### Table of energy above the bulk and density of states near the Fermi level for sheets that contain niobium

Each of the 10 sheets that contain niobium in the table was calculated with PBE+D3(BJ) in GPAW, and the columns give the resulting energy above the bulk and density of states near the Fermi level.

```
crystal             form  energy above the bulk (J/m²)  DOS within 0.2 eV of the Fermi level (states/eV per atom)
Nb2PdS3O3       2 layers                          0.45                                                        0.1
Nb2PdSe3S3      2 layers                          0.55                                                        0.2
NbWMo2S8        2 layers                          0.62                                                        0.3
NbW3Se3S5   single layer                          0.62                                                        0.5
NbMoSeS3    single layer                          0.60                                                        0.5
NbVS4           2 layers                          0.58                                                        0.5
NbWSe2S2        4 layers                          0.70                                                        0.5
TaNbTe2Se2      2 layers                          0.65                                                        0.8
NbTeSe      single layer                          0.59                                                        1.0
NbBrN           2 layers                          0.54                                                        1.2
```

No clear tendency links the energy above the bulk of these crystals to their density of states near the Fermi level. Of all entries, NbWSe2S2 has the highest energy above the bulk, 0.70 J/m², and Nb2PdS3O3 the lowest, 0.45 J/m².